Computed longitudinal speed of sound and elastic constant C44 for a set of crystals of space group R3m

For each of the 11 crystals of space group R3m below, the longitudinal speed of sound and elastic constant C44 were calculated with PET-MAD-S 1.6, using UPET 0.3.1.

| crystal | longitudinal speed of sound (km/s) | C44 (GPa) |
|---|---|---|
| Sr2HgPt | 2.75 | 12.20 |
| Ge4Te3SeS4 | 3.15 | 13.70 |
| ZnCd3Te3Se | 3.27 | 10.35 |
| Zn4CdTe2S3 | 4.31 | 21.49 |
| Al2Ga2InAs5 | 4.87 | 32.16 |
| GaBSbAs | 5.29 | 50.27 |
| ScInN2 | 6.22 | 39.07 |
| HfVCN | 6.78 | 183.57 |
| ZrGe2N4 | 7.13 | 88.64 |
| Ti4VC2N3 | 9.36 | 184.03 |
| NbSi4C5 | 9.78 | 87.25 |

Crystals with a higher elastic constant C44 generally have a higher longitudinal speed of sound as well, though not without exception. Compare HfVCN and NbSi4C5: the elastic constant C44 is higher for HfVCN (183.57 GPa as opposed to 87.25 GPa), yet the longitudinal speed of sound of HfVCN is lower, at 6.78 km/s against 9.78 km/s. The highest longitudinal speed of sound here belongs to NbSi4C5 (9.78 km/s), and the lowest to Sr2HgPt (2.75 km/s).